For 11 crystals of space group P-6m2, we calculated the net spin moment per atom and density of states near the Fermi level with r2SCAN, using VASP 6.6.1. The results are collected in the table below. The crystal structures had been relaxed with PBEsol before these calculations. We include the mean atomic mass for reference. It is obtained from the formula, not computed.

```
crystal     mean atomic mass (u)  net moment per atom (μB)  DOS within 0.2 eV of the Fermi level (states/eV per atom)
Mn3Fe3Pb2                  93.34                       2.0                                                      0.900
Ru4SiGe                    84.17                       0.4                                                      0.897
Co2NiCu                    60.03                       1.1                                                      0.853
LaFeNi4                    71.59                       0.7                                                      0.701
ZnFeO2                     38.31                       1.0                                                      0.687
Mn3Cd2Fe3                  69.65                       2.2                                                      0.678
ZnCo3NiCu3                 61.44                       0.7                                                      0.673
Ti2Te2O                    73.39                       0.4                                                      0.671
Mn2AsN                     49.70                       1.0                                                      0.613
NbCrN2                     43.23                       0.4                                                      0.574
Ti4CrAlN2                  37.31                       0.4                                                      0.538
```

Crystals with a higher mean atomic mass mostly show a higher density of states near the Fermi level too, although not every pair need follow this. The trend does not hold for Ti2Te2O and Co2NiCu. Although the mean atomic mass of Ti2Te2O is higher (73.39 u versus 60.03 u), its density of states near the Fermi level (0.671 states/eV per atom) is lower than that of Co2NiCu (0.853 states/eV per atom). The mean density of states near the Fermi level is 0.575 states/eV per atom among the 3 entries that contain nitrogen and 0.758 states/eV per atom among those that do not. Mn3Fe3Pb2 has the highest density of states near the Fermi level in the table, at 0.900 states/eV per atom, and Ti4CrAlN2 has the lowest density of states near the Fermi level, at 0.538 states/eV per atom.